## Density of states near the Fermi level and mean nearest-neighbour distance of crystals of four elements

Listed below are the density of states near the Fermi level and mean nearest-neighbour distance of 9 crystals of four elements, as calculated using r2SCAN and the VASP 6.6.1 code.

<table>
<tr><th>crystal</th><th>structure</th><th>DOS within 0.2 eV of the Fermi level (states/eV per atom)</th><th>mean nearest-neighbour distance (Å)</th></tr>
<tr><td>MnFe2PdPt2</td><td>P4/mmm</td><td>0.61</td><td>2.6766</td></tr>
<tr><td>HfTiTa2Si4</td><td>R3m</td><td>0.52</td><td>2.5695</td></tr>
<tr><td>TiTaAl5Co</td><td>P4/mmm</td><td>0.49</td><td>2.6669</td></tr>
<tr><td>Cu2GeSnP4</td><td>I-4</td><td>0.48</td><td>2.3002</td></tr>
<tr><td>Hf5Ge2SnC2</td><td>R3m</td><td>0.44</td><td>2.3729</td></tr>
<tr><td>Sr2NiReO6</td><td>I4/m</td><td>0.38</td><td>2.0724</td></tr>
<tr><td>Zr2HfAlN4</td><td>Pmm2</td><td>0.24</td><td>2.1607</td></tr>
<tr><td>Ba2SnPbO6</td><td>P4/mmm</td><td>0.19</td><td>2.2549</td></tr>
<tr><td>AlGa2PN2</td><td>P3m1</td><td>0.06</td><td>1.9872</td></tr>
</table>

- The density of states near the Fermi level is highest for MnFe2PdPt2 (0.61 states/eV per atom) and lowest for AlGa2PN2 (0.06 states/eV per atom).
- The mean nearest-neighbour distance tends to be larger where the density of states near the Fermi level is higher, although the trend is not strict.
- One departure from the trend involves Sr2NiReO6 and Ba2SnPbO6: Sr2NiReO6 has the higher density of states near the Fermi level of the two (0.38 states/eV per atom versus 0.19 states/eV per atom) but the smaller mean nearest-neighbour distance (2.0724 Å versus 2.2549 Å).
- The mean density of states near the Fermi level is 0.26 states/eV per atom for the 3 crystals that contain aluminium and 0.44 states/eV per atom for the rest of the set.